Data on germanium-doped crystals: distance to the site's neighbours and change in volume per atom

All distance to the site's neighbours and change in volume per atom values for the 8 germanium-doped crystals below were calculated in SevenNet at the SevenNet-0+D3(BJ) level.

| crystal | crystal structure | defect | mean distance to neighbours (Å) | change in volume (%) |
|---|---|---|---|---|
| CsAlO2 | Fd-3m | Ge-doped, cell of 32 atoms | 1.76 | 0.4 |
| Al3Ga3Fe2 | P2/m | Ge-doped, cell of 32 atoms | 2.30 | -0.2 |
| Ga3InN4 | P6_3mc | Ge-doped, cell of 32 atoms | 1.92 | 0.1 |
| Sr3As2O8 | R-3m | Ge-doped, cell of 26 atoms | 1.76 | 0.2 |
| Al3Ga4Sb7 | R3m | Ge-doped, cell of 42 atoms | 2.70 | 0.3 |
| Ga7InP8 | I-4m2 | Ge-doped, cell of 32 atoms | 2.44 | 0.8 |
| Al5HO8 | P6_3mc | Ge-doped, cell of 28 atoms | 1.96 | 1.9 |
| Al2AsP | R3m | Ge-doped, +1.2% biaxial strain in the (0001) plane, cell of 28 atoms | 2.45 | 0.2 |

Of all the crystals in the table, Ge-doped Al5HO8 shows the largest change in volume per atom (1.9 %) and Ge-doped Al3Ga3Fe2 the smallest (-0.2 %). Across these entries, the distance to the site's neighbours does not follow the change in volume per atom in any recognizable way. Taken separately, the 3 crystals that contain oxygen average 0.8 % in change in volume per atom, and the rest average 0.2 %.